Comparing gap between filled and empty levels and maximum shift of a host atom across point defects in crystals that contain sulfur

The table lists the gap between filled and empty levels and maximum shift of a host atom of 16 point defects in crystals that contain sulfur. All values were calculated with r2SCAN+D3(BJ) in VASP.

| crystal | crystal structure | defect | gap between filled and empty levels (eV) | max. shift of a host atom (Å) |
|---|---|---|---|---|
| WMoS4 | Pmma | Cu interstitial, cell of 25 atoms | 0.000 | 0.1 |
| GaInS2 | P6_3mc | Ga-on-In antisite, cell of 32 atoms | 1.523 | 0.2 |
| WSeS | P-3m1 | S vacancy (site 2 of 2), cell of 35 atoms | 0.392 | 0.0 |
| SiS2 | Ibam | S-on-Si antisite, cell of 36 atoms | 2.256 | 0.7 |
| Mo2SeS3 | Pmm2 | Se interstitial, cell of 25 atoms | 0.367 | 1.0 |
| PtSnSe2S2 | P3m1 | O interstitial, cell of 25 atoms | 0.616 | 0.5 |
| ScTaS6 | Pm | Sc vacancy, cell of 31 atoms | 0.000 | 0.2 |
| ZnIn2S4 | R3m | Zn-on-In antisite (4-fold site), cell of 28 atoms | 0.000 | 0.2 |
| TiSnSeS3 | P3m1 | S vacancy (site 2 of 6), cell of 35 atoms | 0.111 | 0.7 |
| HfSnS4 | P-3m1 | Sn-on-Hf antisite, cell of 24 atoms | 0.444 | 0.0 |
| Pt2SnSe3S3 | P3m1 | Pt vacancy (next to 6 S), cell of 35 atoms | 0.000 | 0.5 |
| HfS2 | CdI2 type | Hf vacancy, cell of 26 atoms | 1.458 | 1.0 |
| ZrHf2Se3S3 | P3m1 | Hf vacancy (site 2 of 2), cell of 35 atoms | 0.748 | 1.1 |
| ZrHf2Se2S4 | C2/m | Hf interstitial, cell of 28 atoms | 0.000 | 0.1 |
| Sb4Se3S3 | P2_1/m | Sb vacancy (next to 5 S and 1 Se), cell of 39 atoms | 0.000 | 0.7 |
| HfSn2SeS5 | P3m1 | Sn interstitial, cell of 37 atoms | 0.000 | 1.3 |

For these crystals, the maximum shift of a host atom does not follow the gap between filled and empty levels in any clear way.